**Minimum direct gaps for a set of crystals of space group Cmc2_1**

Calculations with HSEsol in VASP 6.6.1 were carried out for 14 crystals of space group Cmc2_1. The table gives the resulting minimum direct gaps. The crystal structures were relaxed beforehand with PBEsol. The mean atomic mass is not a product of the calculations. It is fixed by the chemical formula.

| crystal | minimum direct gap (eV) | mean atomic mass (u) |
|---|---|---|
| Ti2N2O | 3.29 | 27.95 |
| AlGa2N3 | 4.00 | 34.74 |
| LiSi2N3 | 6.96 | 17.52 |
| Ag5AsS4 | 1.66 | 74.25 |
| Ag5BiS4 | 1.07 | 87.66 |
| GaB2As3 | 2.00 | 52.68 |
| AlB2N3 | 6.16 | 15.10 |
| AlIn2N3 | 2.04 | 49.77 |
| Ag5PS4 | 1.70 | 69.86 |
| LiGe2N3 | 4.30 | 32.37 |
| Sc2AlN3 | 1.82 | 26.49 |
| Ge2N2O | 4.48 | 37.85 |
| Ag5SbS4 | 1.33 | 78.94 |
| Si2N2O | 6.47 | 20.04 |

On the whole, the minimum direct gap is smaller where the mean atomic mass is higher, though the tendency is not strict. Comparing Ge2N2O with Sc2AlN3 gives a counterexample. The mean atomic mass is higher for Ge2N2O (37.85 u against 26.49 u), while the minimum direct gap is larger (4.48 eV against 1.82 eV). Of the crystals in the table, LiSi2N3 has the largest minimum direct gap (6.96 eV) and Ag5BiS4 the smallest (1.07 eV).